# The density and volume per atom of crystals of space group P6/mmm from calculations

For 7 crystals of space group P6/mmm, we compute the density and volume per atom with r2SCAN, using VASP, and collect the results in the table below. We obtain the mean atomic mass from the formula, not from the calculations.

```
crystal  mean atomic mass (u)  density (g/cm³)  volume per atom (Å³)
CaB2                     20.6              2.8                  12.2
Re                      186.2             20.7                  14.9
Al2Cu                    39.2              4.3                  15.1
Ti                       47.9              4.6                  17.1
Hg2S                    144.4              9.9                  24.1
Hg                      200.6             12.2                  27.4
Bi                      209.0             11.0                  31.5
```

As a rule, the table shows a larger volume per atom for crystals whose mean atomic mass is higher. Re does not follow this trend. Its mean atomic mass is higher than that of Ti (186.2 u against 47.9 u), but its volume per atom is smaller (14.9 Å³ against 17.1 Å³). Of all the crystals here, Bi shows the largest volume per atom, at 31.5 Å³, while CaB2 shows the smallest volume per atom, at 12.2 Å³.